# Gap between filled and empty levels and defect formation energy of point defects in crystals that contain oxygen

Using VASP and PBE, the gap between filled and empty levels and defect formation energy were calculated for 17 point defects in crystals that contain oxygen. The results are tabulated below.

<table>
<tr><th>crystal</th><th>crystal structure</th><th>defect</th><th>gap between filled and empty levels (eV)</th><th>defect formation energy (eV)</th></tr>
<tr><td>In2O3</td><td>Ia-3</td><td>In vacancy (site 1 of 2), cell of 39 atoms</td><td>0.0</td><td>8.546</td></tr>
<tr><td>Mg4NbAlO8</td><td>I-4</td><td>Mg vacancy, cell of 27 atoms</td><td>0.2</td><td>7.905</td></tr>
<tr><td>LiYO2</td><td>P2_1/c</td><td>O vacancy (4-fold site), cell of 31 atoms</td><td>1.4</td><td>6.460</td></tr>
<tr><td>Zr2HfTiO8</td><td>Cmm2</td><td>O vacancy (site 4 of 4), cell of 23 atoms</td><td>0.3</td><td>6.396</td></tr>
<tr><td>Y4AsClO4</td><td>P2/m</td><td>Y vacancy (site 2 of 2), cell of 29 atoms</td><td>0.3</td><td>5.875</td></tr>
<tr><td>MgZn4O5</td><td>Cm</td><td>O vacancy (site 2 of 5), cell of 29 atoms</td><td>1.7</td><td>4.652</td></tr>
<tr><td>TiGeO4</td><td>Cmmm</td><td>O vacancy (next to 1 Ge and 2 Ti), cell of 23 atoms</td><td>1.1</td><td>4.083</td></tr>
<tr><td>NaMnO2</td><td>P2/c</td><td>Mn vacancy, cell of 31 atoms</td><td>0.0</td><td>3.858</td></tr>
<tr><td>Li2ZnSeO</td><td>P4/mmm</td><td>Zn-on-Li antisite, cell of 40 atoms</td><td>0.0</td><td>2.071</td></tr>
<tr><td>Al2CuAgO4</td><td>P-6m2</td><td>O interstitial, cell of 33 atoms</td><td>0.0</td><td>0.722</td></tr>
<tr><td>LuGaIn2O6</td><td>R3</td><td>In-on-Ga antisite, cell of 40 atoms</td><td>2.0</td><td>0.639</td></tr>
<tr><td>MgZn2CdO4</td><td>P3m1</td><td>H interstitial, cell of 49 atoms</td><td>0.0</td><td>0.583</td></tr>
<tr><td>Ba2LaNbO6</td><td>C2/m</td><td>O interstitial, cell of 31 atoms</td><td>3.0</td><td>0.535</td></tr>
<tr><td>La2Lu2Y2O9</td><td>P3m1</td><td>Lu-on-Y antisite (site 1 of 2), cell of 45 atoms</td><td>3.5</td><td>0.320</td></tr>
<tr><td>MgCdSn2O6</td><td>R3</td><td>Li interstitial, cell of 41 atoms</td><td>0.0</td><td>-0.578</td></tr>
<tr><td>TiPbSO2</td><td>P4mm</td><td>Ti-on-Pb antisite, cell of 30 atoms</td><td>0.0</td><td>-2.125</td></tr>
<tr><td>Li2NbBiO6</td><td>R3</td><td>Bi interstitial, cell of 41 atoms</td><td>0.1</td><td>-2.775</td></tr>
</table>

Comparing the defect formation energy with the gap between filled and empty levels across the table reveals no consistent pattern. The defect formation energies range from -2.775 eV for the Bi interstitial in Li2NbBiO6 to 8.546 eV for the In vacancy in In2O3.

All defects considered here are neutral. Their energies are given for atoms exchanged with the pure elements.